We calculated the maximum atomic spin moment and gap between filled and empty levels of 8 point defects in crystals that contain tellurium at the PBE level with CP2K 2026.2. The values are listed in the table below. The atomic positions and cell parameters used were those obtained from a previous PBEsol relaxation.

| crystal | crystal structure | defect | max. spin moment of an atom (μB) | gap between filled and empty levels (eV) |
|---|---|---|---|---|
| CdTe | wurtzite | Cd vacancy, cell of 35 atoms | 0.00 | 0.000 |
| ZnTe | P6_3mc | Zn vacancy (site 2 of 2), cell of 31 atoms | 0.00 | 0.000 |
| Na2Te | antifluorite | Na-on-Te antisite, cell of 24 atoms | 0.28 | 0.000 |
| In2CuAgTe4 | I-4 | Ti-doped, cell of 32 atoms | 1.06 | 0.000 |
| Pb2TeS | R-3m | B-doped, cell of 28 atoms | 0.48 | 0.000 |
| TiRuTe | half-Heusler | Ru-on-Te antisite, cell of 24 atoms | 0.87 | 0.073 |
| CaY2Te2Se2 | P2/m | As-doped, cell of 28 atoms | 0.63 | 0.233 |
| Fe2TeSO8F2 | C2 | O vacancy (site 3 of 4), cell of 27 atoms | 4.10 | 0.714 |

Crystals with a larger maximum atomic spin moment generally also have a larger gap between filled and empty levels, although the trend is not without exceptions. Ti-doped In2CuAgTe4 and As-doped CaY2Te2Se2 depart from this trend: Ti-doped In2CuAgTe4 has the larger maximum atomic spin moment (1.06 μB against 0.63 μB), yet its gap between filled and empty levels is smaller (0.000 eV against 0.233 eV).